Here we have calculated the volumes per atom for 10 crystals of space group Imm2 that contain nitrogen, using MACE-MPA-0 as the method and MACE 0.3.16 as the program, and collected the results in a table. One column needs no calculation at all: the mean atomic mass comes straight from the formula of each crystal.

| crystal | mean atomic mass (u) | volume per atom (Å³) |
|---|---|---|
| Hf2Ti3C2N3 | 56.7 | 10.7 |
| LiNO2 | 13.2 | 10.7 |
| VWN2 | 65.7 | 9.4 |
| AlB2N3 | 15.1 | 7.3 |
| Sc3AlInN5 | 34.7 | 11.2 |
| TiNbVN3 | 39.0 | 9.7 |
| CrMo2CN2 | 47.3 | 9.8 |
| Al2In3N5 | 46.8 | 13.5 |
| ZrHf4CN4 | 87.3 | 11.9 |
| Na2LiN3O6 | 15.9 | 12.9 |

For these crystals, the mean atomic mass varies without any clear link to the volume per atom. Reading down the column, we find that the volume per atom is largest for Al2In3N5, at 13.5 Å³, and smallest for AlB2N3, at 7.3 Å³.